Below are elastic constant C11, minimum direct gap, Young's modulus and Poisson's ratio for 12 crystals of two elements. Every value is a calculated result. The calculations used PBE+D3(BJ) and were run in the unnamed code.

```
crystal    structure  C11 (GPa)  minimum direct gap (eV)  Young's modulus (GPa)  Poisson's ratio
Bi2Te3          R-3m      75.27                      0.3                  57.37           0.2464
RuSe2           Pa-3     335.14                      0.6                 247.22           0.2309
ZnO      zinc blende     160.68                      0.7                 105.36           0.3708
InS         P6_3/mmc      73.15                      0.8                  40.85           0.2720
SnSe2      CdI2 type     102.82                      0.8                  49.50           0.2595
HfSe2      CdI2 type     119.10                      1.4                  64.53           0.2023
GaS         P6_3/mmc     111.15                      1.6                  53.38           0.2421
SnS2       CdI2 type     125.87                      1.7                  56.61           0.2335
AsF5            I4/m       8.50                      4.0                  25.30           0.2383
NbF5            I4/m      12.86                      4.5                  36.03           0.2042
MgCl2           R-3m      71.66                      5.6                  31.30           0.2605
PF5             I4/m       8.02                      6.0                  22.83           0.2590
```

For ZnO, the Poisson's ratio is 0.3708. No other crystal in the table reaches this value. At the other end, HfSe2 has the lowest Poisson's ratio, 0.2023. In this table, the Young's modulus and the Poisson's ratio show no clear relation.